# Calculated distance to the site's neighbours and change in volume per atom of point defects in crystals that contain oxygen

The table below lists the distance to the site's neighbours and change in volume per atom of 10 point defects in crystals that contain oxygen, which we calculate with PET-OMat-S in UPET 0.3.1.

| crystal | crystal structure | defect | mean distance to neighbours (Å) | change in volume (%) |
|---|---|---|---|---|
| TaNbO5 | Cm | Ti-doped, cell of 28 atoms | 2.012 | -1.244 |
| MgZn3O4 | Pm | 6.25% N | 1.977 | 0.167 |
| KNaTaNbO6 | F-43m | Mo-doped, cell of 40 atoms | 1.994 | -0.652 |
| SiO2 | P3_221 | Er-doped, cell of 27 atoms | 2.101 | 7.622 |
| YTaO4 | P2/c | La-doped, cell of 24 atoms | 2.492 | 3.080 |
| Nb2O5 | C2/c | F-doped, cell of 28 atoms | 2.271 | 0.367 |
| GeC3O8 | C2 | 6.25% N | 1.431 | 0.101 |
| Al2CO | Ima2 | Cl-doped, cell of 32 atoms | 2.380 | 4.952 |
| AlPO4 | I-4 | Ga-doped, cell of 30 atoms | 1.837 | -0.725 |
| LaAlO3 | R-3c | 25% Ru | 2.043 | 3.556 |

The change in volume per atom ranges from -1.244 % for Ti-doped TaNbO5 to 7.622 % for Er-doped SiO2. As a rule, where the distance to the site's neighbours is larger, the change in volume per atom is larger too. Compare Ti-doped TaNbO5 with GeC3O8 with 6.25% N: Ti-doped TaNbO5 has the larger distance to the site's neighbours, 2.012 Å against 1.431 Å, while its change in volume per atom of -1.244 % is smaller than the 0.101 % of GeC3O8 with 6.25% N.